Point defects in crystals that contain rhenium: calculated change in volume per atom and distance to the site's neighbours

The following table summarizes calculated change in volume per atom and distance to the site's neighbours for 9 point defects in crystals that contain rhenium. The calculations employed PET-OMat-S as implemented in UPET.

| crystal | crystal structure | defect | change in volume (%) | mean distance to neighbours (Å) |
|---|---|---|---|---|
| MgTaZnRe | F-43m | Mo-doped, cell of 32 atoms | 0.438 | 2.7955 |
| Ti2ReB2 | P4/mbm | 12.5% F | 1.693 | 2.1851 |
| ReW | Cmmm | 25% Mn | −3.148 | 2.7002 |
| ReMoTe2S2 | Imm2 | Sb-doped, cell of 24 atoms | 6.873 | 2.6965 |
| Re3MoO12 | Cmmm | 4.17% H | −0.224 | 1.9144 |
| Na2Re2AsP | P4mm | Se-doped, +3% biaxial strain in the (001) plane, cell of 24 atoms | 0.618 | 2.5154 |
| Ba2MgReO6 | Fm-3m | 16.7% N | 1.479 | 2.0796 |
| UReB4 | Cmmm | Hf-doped, cell of 24 atoms | −1.345 | 2.7758 |
| Pd3Ru3Re2 | C2/m | Au-doped, cell of 32 atoms | 0.767 | 2.7972 |

No consistent trend connects the change in volume per atom with the distance to the site's neighbours in the present data. The distance to the site's neighbours ranges from 1.9144 Å for Re3MoO12 with 4.17% H to 2.7972 Å for Au-doped Pd3Ru3Re2.